## Crystals that contain chlorine, calculated elastic constant C44 and Young's modulus

For 10 crystals that contain chlorine, the elastic constant C44 and Young's modulus were calculated with PBEsol, using SIESTA 5.4.2. The values are given in the table below.

```
crystal,structure,C44 (GPa),Young's modulus (GPa)
RbICl2,R-3m,7.68,15.9
Cs3RbIBrCl2,P4/mmm,3.79,17.9
BaNa4S2Cl2,P4/mmm,4.10,19.6
Rb2PtCl6,Fm-3m,10.69,21.3
CuCl,wurtzite,7.76,25.0
Cs3As2Cl9,P-3m1,11.35,29.6
K2Na3Cl5,I4/mmm,8.12,30.2
Sr2H2BrCl,P4mm,25.67,60.0
Ca2PCl,R-3m,22.26,60.1
ScH2Cl,P6/mmm,9.23,88.6
```

The highest elastic constant C44 in the table is found for Sr2H2BrCl (25.67 GPa), the lowest for Cs3RbIBrCl2 (3.79 GPa). Crystals with a higher Young's modulus mostly have a higher elastic constant C44 as well. This does not hold for K2Na3Cl5 and Rb2PtCl6. The Young's modulus of K2Na3Cl5 is higher (30.2 GPa against 21.3 GPa), but its elastic constant C44 is lower (8.12 GPa against 10.69 GPa). Similarly, the tendency is not reproduced in the comparison of ScH2Cl with Cs3As2Cl9. Of the two, ScH2Cl has the higher Young's modulus (88.6 GPa, compared with 29.6 GPa for Cs3As2Cl9), while its elastic constant C44 (9.23 GPa) is lower than that of Cs3As2Cl9 (11.35 GPa).